## Crystals that contain tungsten and their density, effective electron mass and band gap

Listed here are 8 crystals that contain tungsten together with their density, effective electron mass and band gap. The calculations used rVV10 as implemented in the unnamed plane-wave code.

| crystal | structure | density (g/cm³) | electron mass (mₑ) | band gap (eV) |
|---|---|---|---|---|
| W4Te7Se | Pm | 9.1 | 0.56 | 0.742 |
| W2Te3Se | P-3m1 | 9.1 | 0.54 | 0.470 |
| W3Te2S4 | P1 | 8.0 | 0.71 | 0.809 |
| WTeSe | Cm | 9.0 | 0.59 | 0.741 |
| Cr3WO12 | Pm | 4.5 | 1.82 | 1.141 |
| W2Te3S | Cm | 8.7 | 0.51 | 0.642 |
| WMoTe4 | P-6m2 | 8.2 | 0.50 | 0.732 |
| W3MoS8 | P-6m2 | 6.7 | 0.72 | 0.809 |

Crystals with a larger band gap mostly have a larger effective electron mass as well. Compare WMoTe4 with W2Te3Se. WMoTe4 has the larger band gap, 0.732 eV against 0.470 eV, and still its effective electron mass of 0.50 mₑ is smaller than the 0.54 mₑ of W2Te3Se. A mean band gap of 0.651 eV holds for the 3 crystals that contain selenium, against 0.827 eV for the rest. At the top of the range in band gap stands Cr3WO12 with 1.141 eV. At the bottom stands W2Te3Se with 0.470 eV.